Given below are mean nearest-neighbour distance and surface energy of 9 films with (11-20) faces, as calculated with PBE using GPAW.

| crystal | crystal structure | film | mean nearest-neighbour distance (Å) | surface energy (J/m²) |
|---|---|---|---|---|
| Ge3C(11-20) | P3m1 | 5.5 Å | 2.050 | 0.35 |
| LiAlS2(11-20) | R3m | 5.7 Å | 2.227 | 0.38 |
| ZnS(11-20) | P6_3mc | 9.6 Å | 2.307 | 0.40 |
| In2AsP(11-20) | P3m1 | 10.7 Å | 2.581 | 0.44 |
| ZrTe(11-20) | NiAs type | 3.7 Å | 2.934 | 0.74 |
| CaAl2Ge2(11-20) | P-3m1 | 6.3 Å | 2.644 | 0.83 |
| AgAu(11-20) | R-3m | 8.8 Å | 2.856 | 0.89 |
| AlCu(11-20) | WC type | 7.0 Å | 2.508 | 1.06 |
| TaWMo(11-20) | P3m1 | 9.1 Å | 2.687 | 2.88 |

A higher surface energy mostly goes with a larger mean nearest-neighbour distance here. The trend is not followed by AlCu(11-20) and ZrTe(11-20). The surface energy of AlCu(11-20) is higher (1.06 J/m², against 0.74 J/m² for ZrTe(11-20)), while the mean nearest-neighbour distance of AlCu(11-20), at 2.508 Å, is smaller than the 2.934 Å of ZrTe(11-20).